### A table of Young's modulus and minimum optical phonon frequency for crystals of space group Cm that contain nitrogen

We report the Young's modulus and minimum optical phonon frequency of 8 crystals of space group Cm that contain nitrogen, calculated at the PET-OMAD-S+D3(BJ) level with UPET.

| crystal | Young's modulus (GPa) | min. optical phonon at Γ (cm⁻¹) |
|---|---|---|
| Sc2AlGaN4 | 362.8 | 153 |
| ScAl4GaN6 | 226.8 | 148 |
| GaInBN3 | 169.3 | 134 |
| Sc5GaIn2N8 | 319.6 | 107 |
| ScB7N8 | 204.9 | 106 |
| AlGa3InN5 | 253.2 | 94 |
| ScAlIn2N4 | 147.0 | 90 |
| AlB5P3N3 | 163.8 | 59 |

The Young's modulus and the minimum optical phonon frequency broadly rise together: where the Young's modulus is higher, the minimum optical phonon frequency is mostly higher. For AlGa3InN5 and GaInBN3 the pattern is reversed: AlGa3InN5 leads in Young's modulus (253.2 GPa against 169.3 GPa), yet its minimum optical phonon frequency is lower (94 cm⁻¹ against 134 cm⁻¹).

Likewise, Sc5GaIn2N8 combines a higher Young's modulus than ScAl4GaN6 (319.6 GPa compared with 226.8 GPa) with a minimum optical phonon frequency that is lower (107 cm⁻¹ compared with 148 cm⁻¹). Among these crystals, Sc2AlGaN4 has the highest minimum optical phonon frequency (153 cm⁻¹) and AlB5P3N3 the lowest (59 cm⁻¹).

These results do not tell us if every crystal listed can be made. Some exist only on paper.